# The density and mean nearest-neighbour distance of crystals of space group Pmc2_1

The table below lists the density and mean nearest-neighbour distance of 14 crystals of space group Pmc2_1, which we calculate with LDA in CP2K 2026.2.

| crystal | density (g/cm³) | mean nearest-neighbour distance (Å) |
|---|---|---|
| Si3Ge | 3.2 | 2.34 |
| AlBN2 | 3.5 | 1.64 |
| MgZnSe2 | 4.3 | 2.46 |
| MgZnO2 | 4.3 | 1.96 |
| ScGaN2 | 4.8 | 1.97 |
| Ti3NiSi4 | 4.8 | 2.40 |
| Cd2SeS | 5.4 | 2.54 |
| Sb2PI2Cl | 5.4 | 2.79 |
| InAlN2 | 5.6 | 1.94 |
| MnNiSeS | 5.7 | 2.19 |
| ZnCdTe2 | 5.9 | 2.65 |
| BiSb2I2Cl | 6.2 | 2.94 |
| GaInN2 | 6.7 | 1.99 |
| FeNiB2 | 7.6 | 1.93 |

We find no clear connection between the density and the mean nearest-neighbour distance of these crystals. The density is highest for FeNiB2, at 7.6 g/cm³, and lowest for Si3Ge, at 3.2 g/cm³.